Below are the density and mean nearest-neighbour distance of 10 crystals of space group R-3m. All values come from calculations with MACE-MPA-0 in MACE 0.3.16.

```
crystal     density (g/cm³)  mean nearest-neighbour distance (Å)
Li                     0.58                                 3.04
HgPbTe2                8.60                                 3.14
Nb4WC5                 9.12                                 2.23
Tl2CdSe2O6             6.53                                 2.03
Al6Ni                  3.41                                 2.68
Al2Ni5Pt               9.31                                 2.43
ZnPb3Se4               7.71                                 2.97
Fe2Co4SiSb             8.51                                 2.37
Pd                    11.34                                 2.80
Mn2GaCdNi4             8.35                                 2.49
```

In this table, the mean nearest-neighbour distance and the density show no clear relation. At 11.34 g/cm³, the density of Pd is the highest in the set. That of Li, 0.58 g/cm³, is the lowest.